### Table of maximum atomic spin moment, formation energy and volume per atom for crystals of space group Imma

The table contains 19 crystals of space group Imma. For each crystal it shows the maximum atomic spin moment, formation energy and volume per atom, calculated with PBE+U in VASP.

```
crystal    max. spin moment of an atom (μB)  formation energy (eV/atom)  volume per atom (Å³)
Co2SnO4                                 2.7                       -1.66                 11.98
VFeAgO4                                 3.8                       -1.67                 12.39
FeNiAu2F7                               4.4                       -1.75                 14.02
NaCrRhO4                                2.9                       -1.80                 12.02
V2Pb2O7                                 0.0                       -2.00                 12.87
MnCoAg2F7                               3.9                       -2.10                 14.14
Li2MnSnO4                               4.6                       -2.13                 10.81
AlCo2O4                                 2.7                       -2.14                  9.69
VInCu2F7                                2.7                       -2.19                 14.31
MgCrAu2F7                               2.9                       -2.33                 14.55
RbMnAgF6                                3.6                       -2.45                 16.71
CsFeHgF6                                4.4                       -2.49                 18.40
VMnAlO4                                 4.6                       -2.73                 10.93
RbCrTlF6                                2.9                       -2.74                 17.64
CsMnZnF6                                3.8                       -2.85                 16.58
KMn3F7                                  4.7                       -2.95                 14.73
KMnCrF6                                 4.7                       -3.05                 16.65
CsLiVF6                                 1.0                       -3.09                 16.36
CsCaVF6                                 1.9                       -3.58                 18.86
```

When the crystals are compared by volume per atom, those with a larger volume per atom mostly have a lower formation energy. MnCoAg2F7 and VMnAlO4 do not follow this tendency. MnCoAg2F7 has the larger volume per atom (14.14 Å³ against 10.93 Å³), but its formation energy is higher (-2.10 eV/atom against -2.73 eV/atom).